Crystals of space group R-3 that contain oxygen: maximum atomic spin moment, density, elastic constant C13 and volume per atom

Maximum atomic spin moment, density, elastic constant C13 and volume per atom of 9 crystals of space group R-3 that contain oxygen, from PBEsol calculations in the unnamed code.

```
crystal    max. spin moment of an atom (μB)  density (g/cm³)  C13 (GPa)  volume per atom (Å³)
Ba2LaRuO6                               1.5              6.6      103.1                 15.32
Sr2LaRuO6                               1.5              5.9       79.8                 14.51
Ca2LaRuO6                               1.5              5.0       73.8                 13.79
La2TiInO6                               0.6              6.9       97.4                 12.99
La2InFeO6                               3.9              7.0       95.4                 12.95
La2MnZnO6                               2.5              7.1      117.4                 11.57
La2MnNiO6                               2.6              7.2      131.1                 11.26
MnCdC2O6                                4.1              4.5       76.7                 10.70
MnNiC2O6                                4.1              4.2       81.9                  9.35
```

Where elastic constant C13 is higher, density is mostly higher as well. Against the trend, Ba2LaRuO6 has a higher elastic constant C13 than La2InFeO6, 103.1 GPa against 95.4 GPa, while its density of 6.6 g/cm³ is lower than the 7.0 g/cm³ of La2InFeO6. The highest elastic constant C13 belongs to La2MnNiO6 at 131.1 GPa, the lowest elastic constant C13 to Ca2LaRuO6 at 73.8 GPa.